**The band gap, density of states near the Fermi level and energy above the bulk of sheets that contain selenium**

The band gap, density of states near the Fermi level and energy above the bulk of 6 sheets that contain selenium were computed with PBE+D3(BJ). Quantum ESPRESSO was used for all runs, and the table shows the results.

\begin{tabular}{lrrrr}
\hline
crystal & form & band gap (eV) & DOS within 0.2 eV of the Fermi level (states/eV per atom) & energy above the bulk (J/m²) \\
\hline
GeSe2 & single layer & 0.0 & 0.30 & 0.39 \\
InAuSe2 & 2 layers & 0.0 & 0.16 & 0.39 \\
Bi3Se4 & single layer & 0.0 & 0.33 & 0.40 \\
CuSe & single layer & 0.0 & 0.63 & 0.78 \\
Sn2TeSeS2 & 2 layers & 0.0 & 0.14 & 0.39 \\
MgSe3N & 2 layers & 0.0 & 0.19 & 0.46 \\
\hline
\end{tabular}

As a tendency, the density of states near the Fermi level is higher in crystals whose energy above the bulk is higher. Compare MgSe3N with GeSe2. The energy above the bulk is 0.46 J/m² for MgSe3N and 0.39 J/m² for GeSe2. The density of states near the Fermi level is 0.19 states/eV per atom for MgSe3N and 0.30 states/eV per atom for GeSe2, so it is lower for the crystal with the higher energy above the bulk.